Below you'll find bulk modulus, formation energy and minimum optical phonon frequency for 12 crystals of space group Cm that contain phosphorus. These are calculated values. I used the unnamed code with PBEsol.

```
crystal      bulk modulus (GPa)  formation energy (eV/atom)  min. optical phonon at Γ (cm⁻¹)
SnPI                      24.04                      -0.084                             23.4
GaSb3P4                   38.47                       0.034                             64.2
In4SbAs2P                 53.78                      -0.142                             35.2
In4SbAsP2                 56.40                      -0.146                             36.5
Al2In4Sb3P3               56.62                      -0.148                             28.1
In4AsP3                   63.96                      -0.201                             46.9
Al2In4As3P3               66.76                      -0.288                             42.8
Sc3GaP4                   68.80                      -0.736                             39.0
Ga5AsP4                   81.67                      -0.387                             75.1
Al4AsP3                   83.11                      -0.539                             86.5
Al7AsP6                   84.72                      -0.556                             84.8
TaNbP2                   210.77                      -1.070                            134.7
```

There is a rough inverse trend. A higher formation energy mostly comes with a lower bulk modulus. Al4AsP3 and Sc3GaP4 go against this. Al4AsP3 has the higher formation energy of the two (-0.539 eV/atom against -0.736 eV/atom), but its bulk modulus is higher: 83.11 GPa against 68.80 GPa.

TaNbP2 has the lowest formation energy here, -1.070 eV/atom. At the other end is GaSb3P4, with 0.034 eV/atom. The 4 crystals that contain antimony have a mean formation energy of -0.100 eV/atom. The others average -0.483 eV/atom.